Calculations with PBE+D3(BJ), run in Quantum ESPRESSO, provide the formation energy and minimum direct gap of the 6 crystals of space group Cmcm in the table below.

```
crystal   formation energy (eV/atom)  minimum direct gap (eV)
CuBiSCl2                       -0.70                      0.7
AgBiSCl2                       -0.73                      1.1
NaPBr4                         -0.79                      1.6
NaBBr4                         -1.03                      4.3
LiBiSCl2                       -1.23                      2.5
NaGaBr4                        -1.29                      3.5
```

The lowest formation energy belongs to NaGaBr4 (-1.29 eV/atom), the highest formation energy to CuBiSCl2 (-0.70 eV/atom). The minimum direct gap and the formation energy tend to move in opposite directions: a larger minimum direct gap usually comes with a lower formation energy. The tendency does not hold for NaBBr4 and LiBiSCl2. Although NaBBr4 has a larger minimum direct gap (4.3 eV against 2.5 eV), its formation energy is higher than that of LiBiSCl2 (-1.03 eV/atom against -1.23 eV/atom).